# Table: minimum direct gap, formation energy and volume per atom of crystals that contain gallium

Calculated minimum direct gap, formation energy and volume per atom for 9 crystals that contain gallium are tabulated here. Method: PBE, program: VASP.

| crystal | structure | minimum direct gap (eV) | formation energy (eV/atom) | volume per atom (Å³) |
|---|---|---|---|---|
| NbGaC2 | R3m | 1.404 | 0.2879 | 13.7 |
| GaIn2N3 | Cmc2_1 | 0.206 | −0.0808 | 14.5 |
| GaInAsP | Pmn2_1 | 0.275 | −0.2938 | 25.0 |
| Cs3GaP2 | C2/c | 1.188 | −0.3976 | 47.1 |
| Al2Ga2InP5 | Cm | 1.737 | −0.4569 | 21.9 |
| Al6GaAs6P | Imm2 | 1.432 | −0.4825 | 23.2 |
| GaHgO2 | Cmmm | 1.397 | −1.1276 | 18.2 |
| NbGaO4 | I-4m2 | 1.901 | −2.1908 | 12.8 |
| LaAl2GaO6 | R3 | 3.797 | −2.7238 | 10.7 |

The formation energy ranges from −2.7238 eV/atom for LaAl2GaO6 to 0.2879 eV/atom for NbGaC2. Where the formation energy is higher, the minimum direct gap is smaller in most cases. NbGaC2 and GaInAsP run against this: NbGaC2 has the higher formation energy (0.2879 eV/atom against −0.2938 eV/atom), yet its minimum direct gap is larger, 1.404 eV against 0.275 eV. GaHgO2 and Al2Ga2InP5 give one more exception. Although the formation energy of Al2Ga2InP5 is higher (−0.4569 eV/atom compared with −1.1276 eV/atom), the minimum direct gap of Al2Ga2InP5 is larger: 1.737 eV compared with 1.397 eV for GaHgO2. The mean formation energy is −2.0141 eV/atom among the 3 crystals that contain oxygen and −0.2373 eV/atom among the rest.